### Table of Fermi velocity, density of states near the Fermi level and Debye temperature for crystals of two elements

For 13 crystals of two elements, the table gives the Fermi velocity, density of states near the Fermi level and Debye temperature calculated with PBE in VASP.

```
crystal	structure	mean Fermi velocity (×10⁵ m/s)	DOS within 0.2 eV of the Fermi level (states/eV per atom)	elastic Debye temperature (K)
PtGe	CsCl type	7.62	0.5	100.90
PtPb	NiAs type	7.50	0.5	167.13
RhW	P4/mmm	7.30	0.5	421.71
LaS	rock salt	6.77	0.6	304.16
LaAu3	P4/mmm	6.49	0.4	115.37
NiGe	CsCl type	6.29	0.5	166.76
MnS	rock salt	5.46	0.5	389.89
NbC	zinc blende	5.34	0.5	460.67
NbRh3	Cu3Au type	5.09	0.6	489.87
Co2Ag	CdI2 type	4.17	0.7	363.81
Co3Pd	Cu3Au type	2.89	1.1	451.60
Ni2Pd	I4/mmm	2.52	1.6	386.56
VAl3	I4/mmm	2.12	0.2	691.82
```

The table shows a tendency for a higher Debye temperature to go along with a lower Fermi velocity. Against the tendency, NbC has a higher Debye temperature than Ni2Pd (460.67 K against 386.56 K) and still a Fermi velocity that is higher, 5.34 ×10⁵ m/s against 2.52 ×10⁵ m/s. For MnS, Debye temperature is 389.89 K and Fermi velocity is 5.46 ×10⁵ m/s. For Ni2Pd, Debye temperature is nearly the same at 386.56 K, while Fermi velocity is clearly different at 2.52 ×10⁵ m/s. The highest Debye temperature in the table belongs to VAl3 (691.82 K), the lowest to PtGe (100.90 K).